## Data on crystals of three elements: formation energy and volume per atom

Listed here are 18 crystals of three elements with their formation energy and volume per atom. All values were calculated with r2SCAN in the unnamed code.

| crystal | structure | formation energy (eV/atom) | volume per atom (Å³) |
|---|---|---|---|
| Cd4HgS5 | Imm2 | -0.70 | 25.51 |
| Y4In3Cu | Im-3m | -0.50 | 25.39 |
| GaIn6P7 | R3m | -0.38 | 24.98 |
| Sn5PbS6 | C2/m | -0.46 | 24.84 |
| Sc5GeTe4 | I4/m | -1.29 | 24.75 |
| Si9Ge2Sn | Cm | 0.05 | 21.61 |
| Al4GaIn3 | Pm | 0.16 | 20.27 |
| TiTaAl2 | C2/m | -0.38 | 16.24 |
| NiPd3Si8 | Pm-3m | -0.19 | 15.26 |
| CuPt2Mo2 | I4mm | -0.18 | 14.48 |
| Ti3TaSi8 | Cm | -0.49 | 14.30 |
| VPdPt | Fddd | -0.46 | 14.25 |
| V3Ir4W | Imm2 | -0.49 | 13.99 |
| Y4TaN5 | I4 | -1.79 | 13.69 |
| Co3IrSi8 | C2/m | -0.43 | 13.16 |
| InNi6Sn | P-6m2 | -0.09 | 12.56 |
| AlGa3Co4 | Im-3m | -0.27 | 11.43 |
| Ti3TaO8 | P2/m | -3.24 | 10.85 |

No clear connection between formation energy and volume per atom appears in these data. At 25.51 Å³, the volume per atom of Cd4HgS5 is the largest in the table, while Ti3TaO8 has the smallest, 10.85 Å³. The 4 crystals that contain tantalum have a mean volume per atom of 13.77 Å³, while the others average 18.75 Å³.